# Calculated values of electron affinity and minimum direct gap for films that contain sulfur

The table collects the calculated electron affinity and minimum direct gap of 7 films that contain sulfur, obtained with rev-vdW-DF2 as implemented in VASP. The geometries used here had been obtained beforehand by relaxation with PBE.

```
crystal         crystal structure                   film  electron affinity (eV)  minimum direct gap (eV)
Si5S2O8(001)                    –  9 Å, S at the surface                   4.452                      2.8
Zn2SeS(11-20)                 R3m                  4.0 Å                   3.665                      2.5
Cd3SeS2(11-20)               P3m1                  4.3 Å                   4.165                      1.9
CdPbSeS(11-20)                R3m                 10.6 Å                   3.841                      1.8
SnS(110)                     Pnma                  5.7 Å                   4.517                      1.1
In2CS(11-20)                  R3m                  7.7 Å                   4.637                      0.6
YPbPS(110)                 P4/mmm                  5.8 Å                   3.083                      0.6
```

When the crystals are compared by minimum direct gap, no consistent pattern in the electron affinity emerges. The electron affinity is largest for In2CS(11-20) (4.637 eV) and smallest for YPbPS(110) (3.083 eV).